**The lattice parameter a and maximum zone-centre phonon frequency without LO shift of crystals of space group I-42m that contain tellurium, as calculated**

Below are the lattice parameter a and maximum zone-centre phonon frequency without LO shift of 7 crystals of space group I-42m that contain tellurium, all calculated with LDA in SIESTA 5.4.2.

```
crystal      a (Å)  max. phonon at Γ, no LO shift (cm⁻¹)
CdAu2SiTe4  6.2452                                 338.8
Cu3SbTe4    6.0246                                 203.6
Cu2HgSiTe4  6.1027                                 355.9
CdCu2SiTe4  6.0776                                 359.8
Ag2HgSiTe4  6.1728                                 352.8
Zn2GaAgTe4  6.1091                                 220.4
Au2HgSiTe4  6.2266                                 336.7
```

The maximum zone-centre phonon frequency without LO shift and the lattice parameter a don't seem to be related in any clear way here. Each step down the group in Cu2HgSiTe4 6.1027 Å, Ag2HgSiTe4 6.1728 Å, Au2HgSiTe4 6.2266 Å gives a higher value of the lattice parameter a.

The largest lattice parameter a belongs to CdAu2SiTe4 (6.2452 Å), while Cu3SbTe4 has the smallest (6.0246 Å). A mean lattice parameter a of 6.0683 Å holds for the 3 crystals that contain copper, compared with 6.1884 Å for the others.